Using GPAW with PBE, we obtained the lattice parameter c and mean nearest-neighbour distance of 6 crystals of space group I4/mcm that contain selenium, listed below.

| crystal | c (Å) | mean nearest-neighbour distance (Å) |
|---|---|---|
| NaGaSe2 | 6.4544 | 2.657 |
| GaInSe2 | 6.4143 | 2.654 |
| TlSe | 7.1303 | 2.922 |
| ZnSnSe2 | 7.0763 | 2.908 |
| InSe | 6.8677 | 2.841 |
| MgPbSe2 | 6.9665 | 2.792 |

As a general tendency, the lattice parameter c is larger in crystals whose mean nearest-neighbour distance is larger. An exception appears for InSe and MgPbSe2, where InSe has the larger mean nearest-neighbour distance (2.841 Å against 2.792 Å) but a smaller lattice parameter c (6.8677 Å against 6.9665 Å). TlSe shows the largest mean nearest-neighbour distance in the table, at 2.922 Å, while GaInSe2 shows the smallest, at 2.654 Å.